For 11 films with (010) faces, the table gives the work function and density of states near the Fermi level that PW91 calculations in SIESTA yield. A relaxation with PBE precedes these calculations and supplies the structures.

\begin{tabular}{lrrrr}
\hline
crystal & crystal structure & film & work function (eV) & DOS within 0.2 eV of the Fermi level (states/eV per atom) \\
\hline
ZrHfN2(010) & C2/m & 6.5 Å & 2.780 & 0.439 \\
Ti2CrN3(010) & Immm & 4.2 Å & 3.254 & 0.421 \\
ZrHfSi2(010) & P2\_1/m & 7.6 Å & 3.315 & 0.468 \\
TiSi(010) & Pnma & 7.3 Å & 3.733 & 0.694 \\
PdBi2(010) & C2/m & 6.5 Å & 4.088 & 0.516 \\
TiNiSi(010) & Pnma & 7.3 Å & 4.166 & 1.032 \\
VNiPt(010) & Imm2 & 11.0 Å & 4.290 & 1.248 \\
BaAu2PbO4(010) & C2/m & 5.7 Å & 4.389 & 0.614 \\
BeAl2Ni3(010) & Cmmm & 12.0 Å & 4.506 & 0.501 \\
TiVO4(010) & Cmmm & 13.2 Å & 5.473 & 0.361 \\
RhIrO4(010) & Cmmm & 6.4 Å & 6.320 & 0.673 \\
\hline
\end{tabular}

The density of states near the Fermi level does not follow the work function in any clear way here. The density of states near the Fermi level ranges from 0.361 states/eV per atom for TiVO4(010) to 1.248 states/eV per atom for VNiPt(010).